This table holds calculated surface energy and mean nearest-neighbour distance for 15 films with (100) faces. The calculations were done in UPET at the PET-OMAD-S+D3(BJ) level.

```
crystal         crystal structure    film  surface energy (J/m²)  mean nearest-neighbour distance (Å)
AlB2N3(100)                 I-4m2   4.1 Å                    2.9                                 1.57
SnSiO4(100)                Pmn2_1   8.9 Å                    1.7                                 1.81
Sc3Ga2N5(100)                C2/m  13.5 Å                    3.3                                 2.06
Sc5AlN6(100)                 C2/m   9.4 Å                    3.5                                 2.06
Ag3PS4(100)                Pmn2_1   3.8 Å                    0.8                                 2.16
AlGa2P3(100)                I-4m2   3.9 Å                    1.0                                 2.29
Al2GaP3(100)                 Imm2   7.7 Å                    1.3                                 2.32
Zn3Se2S(100)               Cmc2_1   5.9 Å                    0.7                                 2.33
Mg4CdS5(100)                I-4m2   4.0 Å                    0.7                                 2.37
AlInP2(100)                Pmn2_1   6.0 Å                    1.1                                 2.37
KAuCl4(100)                I4/mcm   3.5 Å                    0.2                                 2.42
AlGa2Sb3(100)               I-4m2   4.4 Å                    0.7                                 2.61
Zn3Hg2Te5(100)              I-4m2   4.4 Å                    0.4                                 2.61
GaAlSb2(100)                P-4m2   6.5 Å                    0.8                                 2.63
Al4GaSb5(100)                Imm2   8.7 Å                    0.8                                 2.64
```

Crystals with a larger mean nearest-neighbour distance mostly have a lower surface energy. Compare Al4GaSb5(100) with KAuCl4(100). The mean nearest-neighbour distance of Al4GaSb5(100) is larger (2.64 Å against 2.42 Å), while its surface energy is higher (0.8 J/m² against 0.2 J/m²), contrary to the tendency. If we separate the 3 crystals that contain nitrogen from the rest, their mean surface energy is 3.2 J/m², against 0.8 J/m² for the rest.